## Calculated density of states near the Fermi level and work function of films that contain copper

Below are 11 films that contain copper. For each, density of states near the Fermi level and work function were calculated with vdW-DF-cx, using SIESTA 5.4.2. These calculations start from structures relaxed with another method, PBEsol.

```json
[
  {"crystal": "AlCu(11-20)", "crystal structure": "WC type", "film": "6.9 Å", "DOS within 0.2 eV of the Fermi level (states/eV per atom)": 0.3, "work function (eV)": 4.075},
  {"crystal": "CuAu2Sn3(10-10)", "crystal structure": "P-3m1", "film": "7.4 Å", "DOS within 0.2 eV of the Fermi level (states/eV per atom)": 0.5, "work function (eV)": 4.181},
  {"crystal": "CoCu2Au3Sn6(10-10)", "crystal structure": "P-3m1", "film": "10.8 Å", "DOS within 0.2 eV of the Fermi level (states/eV per atom)": 0.5, "work function (eV)": 4.239},
  {"crystal": "Co2CuAg(010)", "crystal structure": "Cm", "film": "3.9 Å", "DOS within 0.2 eV of the Fermi level (states/eV per atom)": 1.1, "work function (eV)": 4.250},
  {"crystal": "Al2Cu(101)", "crystal structure": "I4/mcm", "film": "5.6 Å", "DOS within 0.2 eV of the Fermi level (states/eV per atom)": 0.3, "work function (eV)": 4.340},
  {"crystal": "Cu3Sn(0001)", "crystal structure": "P6_3/mmc", "film": "6.4 Å", "DOS within 0.2 eV of the Fermi level (states/eV per atom)": 0.4, "work function (eV)": 4.582},
  {"crystal": "NiCu(001)", "crystal structure": "C2/m", "film": "4.2 Å", "DOS within 0.2 eV of the Fermi level (states/eV per atom)": 1.3, "work function (eV)": 4.646},
  {"crystal": "Fe3Ni5Cu2(110)", "crystal structure": "–", "film": "9 Å, Cu at the surface", "DOS within 0.2 eV of the Fermi level (states/eV per atom)": 0.8, "work function (eV)": 4.667},
  {"crystal": "CoCu(100)", "crystal structure": "C2/m", "film": "16.2 Å", "DOS within 0.2 eV of the Fermi level (states/eV per atom)": 1.0, "work function (eV)": 4.842},
  {"crystal": "Co3Cu(001)", "crystal structure": "–", "film": "8 Å, Cu at the surface", "DOS within 0.2 eV of the Fermi level (states/eV per atom)": 1.1, "work function (eV)": 4.904},
  {"crystal": "CuRu3(111)", "crystal structure": "Cu3Au type", "film": "4.3 Å", "DOS within 0.2 eV of the Fermi level (states/eV per atom)": 1.4, "work function (eV)": 5.072}
]
```

Where the work function is larger, the density of states near the Fermi level is mostly higher too. Compare Al2Cu(101) and CuAu2Sn3(10-10). For Al2Cu(101), the work function is 4.340 eV, for CuAu2Sn3(10-10) it is 4.181 eV. So the work function of Al2Cu(101) is larger. But the density of states near the Fermi level of Al2Cu(101), 0.3 states/eV per atom, is lower than that of CuAu2Sn3(10-10), 0.5 states/eV per atom.

CuRu3(111) has the largest work function in the table, 5.072 eV. The smallest work function belongs to AlCu(11-20), with 4.075 eV. For CoCu2Au3Sn6(10-10) and Co2CuAg(010), the work function is close: 4.239 eV and 4.250 eV. The density of states near the Fermi level, however, is 0.5 states/eV per atom for CoCu2Au3Sn6(10-10) and 1.1 states/eV per atom for Co2CuAg(010).